For 9 silicon vacancies, we calculated the maximum shift of a host atom and outward shift of the neighbours with PBEsol, using VASP. The results are collected in the table below.

```
crystal   crystal structure                                        defect  max. shift of a host atom (Å)  mean outward shift of neighbours (Å)
Si3GeO8                P2/m    Si vacancy (site 2 of 2), cell of 47 atoms                           0.17                                   0.1
Si3Sn2                  R3m    Si vacancy (site 1 of 6), cell of 29 atoms                           1.98                                  −0.5
Ru4SiPb3                 R3                  Si vacancy, cell of 31 atoms                           0.31                                   0.0
Si3Sn                Pmn2_1   Si vacancy (next to 4 Si), cell of 31 atoms                           2.18                                  −0.6
Si3N4                P6_3/m                  Si vacancy, cell of 27 atoms                           0.16                                   0.1
MoSi3C4                P3m1    Si vacancy (site 1 of 3), cell of 31 atoms                           0.24                                   0.2
Li2Si                  R-3m                  Si vacancy, cell of 23 atoms                           0.58                                  −0.3
Si7Sn                 P-43m   Si vacancy (next to 4 Si), cell of 31 atoms                           0.56                                  −0.3
Si11Sn                   Cm  Si vacancy (site 10 of 11), cell of 23 atoms                           1.65                                  −0.4
```

The values of the outward shift of the neighbours span a range between the Si vacancy in Si3Sn, at −0.6 Å, and the Si vacancy in MoSi3C4, at 0.2 Å. The outward shift of the neighbours and the maximum shift of a host atom broadly move in opposite directions: a larger outward shift of the neighbours usually goes with a smaller maximum shift of a host atom. The Si vacancy in MoSi3C4 runs against this trend. Its outward shift of the neighbours is larger than that of the Si vacancy in Si3N4 (0.2 Å against 0.1 Å), yet its maximum shift of a host atom is larger (0.24 Å against 0.16 Å).